Using VASP 6.6.1, the change in volume per atom, distance to the site's neighbours and maximum gap near the Fermi level were calculated at the PBE level for 12 point defects in crystals that contain aluminium, and the values are summarised in the following table.

```
crystal      crystal structure                      defect  change in volume (%)  mean distance to neighbours (Å)  max. gap near the Fermi level (eV)
AlInAsP                   P3m1   S-doped, cell of 36 atoms                −0.346                            2.574                                0.60
AlInAs2                  P-4m2                    12.5% Si                −0.151                            2.534                                0.25
Al3In3SbAs5                 Cm                    11.1% Zn                −0.176                            2.517                                0.26
ScAlN2                    R-3m                    12.5% Si                14.409                            2.452                                0.46
AlP                   wurtzite                     5.56% S                −0.208                            2.447                                1.97
Al5GaAs6                  Pmm2   P-doped, cell of 24 atoms                −1.038                            2.410                                1.46
AlAs               zinc blende  Be-doped, cell of 54 atoms                −0.970                            2.317                                1.47
AlBN2                       Cm                    12.5% Cd                 4.068                            2.195                                2.40
ZnAlInO4                   R3m  Sn-doped, cell of 28 atoms                 4.847                            2.080                                1.16
Al2GaN3                 P6_3mc  Zn-doped, cell of 48 atoms                 0.183                            2.014                                2.82
TaNbAl2O8                   Cm   N-doped, cell of 36 atoms                 0.597                            1.906                                2.57
AlIn3O6                     R3  Si-doped, cell of 40 atoms                 0.303                            1.858                                1.35
```

The largest maximum gap near the Fermi level in the table is that of Zn-doped Al2GaN3 (2.82 eV), and the smallest is that of AlInAs2 with 12.5% Si (0.25 eV). The distance to the site's neighbours broadly decreases as the maximum gap near the Fermi level increases across the table.

This tendency is not without exceptions. AlP with 5.56% S has a larger maximum gap near the Fermi level than Sn-doped ZnAlInO4 (1.97 eV against 1.16 eV), yet its distance to the site's neighbours is larger (2.447 Å against 2.080 Å). The mean maximum gap near the Fermi level is 0.72 eV for the 5 crystals that contain indium and 1.88 eV for those that do not.